Calculated volume per atom and density are given here for 15 crystals of space group P4/mmm. The method is PBE, and the program is the unnamed code. The mean atomic mass is not a calculated result. It follows from the formula.

| crystal | volume per atom (Å³) | density (g/cm³) | mean atomic mass (u) |
|---|---|---|---|
| Sc2GaS | 25.05 | 3.176 | 47.9 |
| TaSBr | 21.21 | 7.644 | 97.6 |
| Zr6RuGe | 20.51 | 7.297 | 90.1 |
| ScGa5S | 19.88 | 5.078 | 60.8 |
| Hf4C | 19.55 | 12.336 | 145.2 |
| CdAgF4 | 19.06 | 4.302 | 49.4 |
| Ca2AlO2 | 17.96 | 2.573 | 27.8 |
| Zr2NbN3 | 16.91 | 5.193 | 52.9 |
| NbCl | 16.41 | 6.495 | 64.2 |
| CuS3 | 15.88 | 4.175 | 39.9 |
| MgSnO2 | 13.84 | 5.251 | 43.8 |
| CrMo3Si8 | 13.21 | 5.914 | 47.0 |
| Si2N | 12.46 | 3.117 | 23.4 |
| CaCuH2 | 11.34 | 3.867 | 26.4 |
| Ni2O | 10.31 | 7.159 | 44.5 |

A higher mean atomic mass mostly goes with a higher density. This is a tendency, not a strict rule. Compare ScGa5S with Ni2O. The mean atomic mass of ScGa5S is higher: 60.8 u against 44.5 u. The density of ScGa5S is lower: 5.078 g/cm³ against 7.159 g/cm³.

Density is mean atomic mass over volume per atom. The atoms of ScGa5S are heavier than those of Ni2O. They also take up more room, 19.88 Å³ against 10.31 Å³. The larger volume makes ScGa5S the less dense of the two. The density is highest for Hf4C (12.336 g/cm³). It is lowest for Ca2AlO2 (2.573 g/cm³).